### Tin-doped crystals: substitution energy and distance to the site's neighbours

For this report I calculated the substitution energy and distance to the site's neighbours of 9 tin-doped crystals, using PBEsol in GPAW, and the results are gathered in the table below.

| crystal | crystal structure | defect | substitution energy (eV) | mean distance to neighbours (Å) |
|---|---|---|---|---|
| WSiGe | P4/mmm | Sn-doped, cell of 24 atoms | 1.18 | 2.74 |
| GaInS3 | R32 | Sn-doped, cell of 30 atoms | 0.79 | 2.63 |
| BiSb3Se6 | – | Sn-doped, sheet, cell of 20 atoms | -0.05 | 2.86 |
| MnZnS2 | P3m1 | Sn-doped, cell of 36 atoms | 0.69 | 2.69 |
| BiSb3Te3S3 | – | Sn-doped, sheet, cell of 20 atoms | 0.04 | 2.87 |
| B5Sb2AsP2 | R3m | Sn-doped, cell of 30 atoms | 0.55 | 2.21 |
| AlB2AsP2 | Imm2 | Sn-doped, cell of 30 atoms | 1.97 | 2.48 |
| Li3Ga2 | R-3m | Sn-doped, cell of 35 atoms | -0.15 | 2.94 |
| Bi3SbTe3Se3 | – | Sn-doped, sheet, cell of 20 atoms | 0.23 | 2.95 |

Looking at the substitution energy, the two ends of the range are Sn-doped AlB2AsP2 at 1.97 eV and Sn-doped Li3Ga2 at -0.15 eV. In most cases a higher substitution energy goes with a smaller distance to the site's neighbours.

Sn-doped WSiGe and Sn-doped B5Sb2AsP2 are a case where the tendency fails, since Sn-doped WSiGe has the higher substitution energy (1.18 eV compared with 0.55 eV) but a distance to the site's neighbours that is larger (2.74 Å compared with 2.21 Å). For the 3 crystals that contain bismuth, the average substitution energy comes to 0.07 eV, against 0.84 eV for the remaining crystals.